A table of mean nearest-neighbour distance, density and formation energy for crystals of space group C2/m

I calculated the mean nearest-neighbour distance, density and formation energy of 11 crystals of space group C2/m with PBE, using VASP, and the values are collected below. Only the mean atomic mass is not a calculated quantity here, since it follows from the formula.

```
crystal      mean atomic mass (u)  mean nearest-neighbour distance (Å)  density (g/cm³)  formation energy (eV/atom)
FeCoW4B4                    89.34                                2.105             14.3                     -0.4449
HfTaMoC3                    81.90                                2.230             12.0                     -0.5428
Hf2TiN3                     74.48                                2.194             11.2                     -1.7350
Ni2Cu5                      62.16                                2.517              8.9                      0.0085
HfNb3O8                     48.77                                2.051              6.6                     -2.7505
Ti5Nb2N7                    37.37                                2.126              6.2                     -1.5354
MgAg2SnSe4                  84.33                                2.758              6.2                     -0.4384
WSi3O8                      33.01                                1.821              6.1                     -2.2348
Mg2Sn3O5                    48.47                                2.088              5.3                     -1.5895
Y2HfTiO7                    46.92                                1.961              4.9                     -3.4604
Mg9ZnCd2O12                 29.21                                2.135              4.7                     -2.2857
```

As a tendency, I see a higher density in the crystals whose mean atomic mass is higher. Compared with Ni2Cu5, MgAg2SnSe4 has a higher mean atomic mass (84.33 u against 62.16 u) and still a density that is lower (6.2 g/cm³ against 8.9 g/cm³). I find MgAg2SnSe4 less dense than Ni2Cu5, although its atoms are heavier. The explanation is the volume per atom, which is 22.50 Å³ for MgAg2SnSe4 and 11.60 Å³ for Ni2Cu5. I also see the tendency broken for Mg2Sn3O5 against Ti5Nb2N7. With 48.47 u, Mg2Sn3O5 has a higher mean atomic mass than Ti5Nb2N7 (37.37 u), while its density (5.3 g/cm³) is lower than that of Ti5Nb2N7 (6.2 g/cm³). Mg2Sn3O5 is less dense than Ti5Nb2N7 even though its atoms are heavier. The reason is that they take up more room, with a volume per atom of 15.19 Å³ against 9.95 Å³. The highest density I found is that of FeCoW4B4 (14.3 g/cm³). The lowest density is that of Mg9ZnCd2O12 (4.7 g/cm³).